**Tin vacancies in crystals that contain tin and their computed outward shift of the neighbours and maximum shift of a host atom**

Calculations with LDA in VASP supply the outward shift of the neighbours and maximum shift of a host atom of 9 tin vacancies in crystals that contain tin, and the table collects the results.

| crystal | crystal structure | defect | mean outward shift of neighbours (Å) | max. shift of a host atom (Å) |
|---|---|---|---|---|
| Mg2Sn | antifluorite | Sn vacancy, cell of 23 atoms | -0.1 | 0.102 |
| Ta3SnS6 | P6_3/mcm | Sn vacancy, cell of 39 atoms | -0.1 | 0.198 |
| Sn4SeS7 | R3m | Sn vacancy (next to 6 S), cell of 23 atoms | 0.0 | 0.111 |
| Si4SnC5 | R3m | Sn vacancy, cell of 39 atoms | 0.0 | 0.158 |
| Si2GeSn | Pmm2 | Sn vacancy, +2% biaxial strain in the (001) plane, cell of 31 atoms | -0.4 | 0.554 |
| NaSnP | P6_3mc | Sn vacancy, cell of 23 atoms | -0.3 | 0.355 |
| SnC | zinc blende | Sn vacancy, cell of 31 atoms | 0.2 | 0.180 |
| SiSn | Imm2 | Sn vacancy (site 3 of 3), cell of 29 atoms | -0.8 | 2.520 |
| Sn4Se3S5 | R3m | Sn vacancy (next to 3 S and 3 Se), cell of 23 atoms | 0.0 | 0.173 |

The maximum shift of a host atom ranges from 0.102 Å for the Sn vacancy in Mg2Sn up to 2.520 Å for the Sn vacancy in SiSn, so these two crystals mark the smallest and the largest maximum shift of a host atom in the table. As a tendency, the crystals whose maximum shift of a host atom is larger show a smaller outward shift of the neighbours, even if a few do not fit. Compare the Sn vacancy in SnC with the Sn vacancy in Mg2Sn: the Sn vacancy in SnC has the larger maximum shift of a host atom, 0.180 Å against 0.102 Å, while its outward shift of the neighbours of 0.2 Å is larger than the -0.1 Å of the Sn vacancy in Mg2Sn.